Calculations with r2SCAN+D3(BJ)-ATM in the unnamed code gave the change in volume per atom and maximum gap near the Fermi level of 10 silicon-doped crystals, which are collected in the table.

| crystal | crystal structure | defect | change in volume (%) | max. gap near the Fermi level (eV) |
|---|---|---|---|---|
| GaAlN2 | P-4m2 | Si-doped, cell of 32 atoms | -0.3 | 3.384 |
| In2Ge2O7 | C2/m | Si-doped, cell of 33 atoms | -1.6 | 2.959 |
| GaAlP2 | P-4m2 | Si-doped, cell of 32 atoms | -0.9 | 1.796 |
| Al5In2As4P3 | R3m | Si-doped, cell of 42 atoms | 0.6 | 1.477 |
| Ga5As4P | Cm | Si-doped, cell of 50 atoms | -0.1 | 1.317 |
| Ga3AlAs4 | P-4m2 | Si-doped, +1% biaxial strain in the (001) plane, cell of 32 atoms | -0.5 | 1.007 |
| In2S3 | R-3c | Si-doped, cell of 30 atoms | -1.5 | 0.757 |
| Bi2Te3 | R-3m | Si-doped, cell of 35 atoms | -2.7 | 0.756 |
| BSb | zinc blende | Si-doped, cell of 32 atoms | 2.7 | 0.495 |
| Ge | P6_3/mmc | Si-doped, cell of 32 atoms | -0.4 | 0.319 |

The change in volume per atom ranges from -2.7 % for Si-doped Bi2Te3 to 2.7 % for Si-doped BSb. The maximum gap near the Fermi level does not follow the change in volume per atom in any evident way here.